Using HSE06@PBE in GPAW, we calculated the band gaps of 11 crystals of space group Immm that contain chlorine, and the results are collected in the table below. Before any of these values were calculated, the structures were relaxed using PBEsol. Mean atomic masses come straight from the formulae rather than from the calculations.

\begin{tabular}{lrr}
\hline
crystal & band gap (eV) & mean atomic mass (u) \\
\hline
K3Na2Cl5 & 6.408 & 34.05 \\
K5Br2Cl3 & 5.820 & 46.16 \\
Li5BrCl4 & 6.860 & 25.64 \\
Rb5Br2Cl3 & 5.676 & 69.35 \\
K4NaCl5 & 6.415 & 35.66 \\
Na5Br2Cl3 & 5.488 & 38.11 \\
Ag5Br2Cl3 & 2.134 & 80.55 \\
Na3BrCl2 & 5.719 & 36.63 \\
Li3BrCl2 & 6.741 & 28.60 \\
Ag5I2Cl3 & 1.916 & 89.95 \\
Na3ClF2 & 6.156 & 23.74 \\
\hline
\end{tabular}

The mean atomic mass and the band gap pull in opposite directions for most of these crystals, a higher mean atomic mass generally coming with a smaller band gap. One pair that breaks the pattern is K4NaCl5 and Na3ClF2. Although K4NaCl5 has a higher mean atomic mass (35.66 u, compared with 23.74 u for Na3ClF2), its band gap is larger (6.415 eV, compared with 6.156 eV). Down the group, in Na5Br2Cl3 5.488 eV, K5Br2Cl3 5.820 eV, Rb5Br2Cl3 5.676 eV, the band gap rises and falls rather than following a steady course.